### Results for crystals that contain nitrogen: minimum direct gaps

We calculate the minimum direct gaps of 8 crystals that contain nitrogen with HSE06, using VASP, and collect the values in the table below. All calculations use structures relaxed beforehand with PBE. The mean atomic mass column derives from the formula of each crystal, not from the calculations.

```
crystal          mean atomic mass (u)  minimum direct gap (eV)
Sc3GaN4 (Pm-3m)                 32.58                      0.5
Sn3N4 (P6_3/m)                  58.88                      1.2
ScInN2 (R-3m)                   46.95                      3.5
ScInN2 (Pna2_1)                 46.95                      3.3
ScAl2GaN4 (Cm)                  28.08                      4.4
MgAl2N2 (R-3m)                  21.26                      2.5
Y2ScAlN4 (R3m)                  38.22                      2.3
B2PN (R3m)                      16.65                      2.3
```

Across these crystals, knowing the mean atomic mass tells little about the minimum direct gap. The largest minimum direct gap belongs to ScAl2GaN4 (4.4 eV), the smallest to Sc3GaN4 (0.5 eV).